The following 6 crystals of space group I4/m are shown with effective electron mass and band gap. The calculations used optB88-vdW and were run in VASP. The structures were relaxed with PBEsol before these calculations. The mean atomic mass was not calculated with the other values. It is taken from the formula.

```json
[
  {"crystal": "In2Te5", "electron mass (mₑ)": 0.305, "band gap (eV)": 0.716, "mean atomic mass (u)": 124},
  {"crystal": "Ga2Te5", "electron mass (mₑ)": 0.156, "band gap (eV)": 0.710, "mean atomic mass (u)": 111},
  {"crystal": "B2Te5", "electron mass (mₑ)": 0.332, "band gap (eV)": 0.649, "mean atomic mass (u)": 94},
  {"crystal": "ZrHfPb2O6", "electron mass (mₑ)": 0.312, "band gap (eV)": 2.244, "mean atomic mass (u)": 78},
  {"crystal": "ZrSnPb2O6", "electron mass (mₑ)": 0.321, "band gap (eV)": 2.413, "mean atomic mass (u)": 72},
  {"crystal": "Ca2ZrSnO6", "electron mass (mₑ)": 0.568, "band gap (eV)": 4.266, "mean atomic mass (u)": 39}
]
```

Ca2ZrSnO6 has the largest effective electron mass in the table, 0.568 mₑ. Ga2Te5 has the smallest effective electron mass, 0.156 mₑ. Most pairs of crystals follow one pattern. The one with the higher mean atomic mass has the smaller effective electron mass. In2Te5 and Ga2Te5 go against this. The mean atomic mass of In2Te5 is higher, 124 u against 111 u. Yet its effective electron mass is larger, 0.305 mₑ against 0.156 mₑ. The table can be split by whether the crystals contain tellurium. The 3 that do have a mean effective electron mass of 0.264 mₑ. The others have a mean of 0.400 mₑ.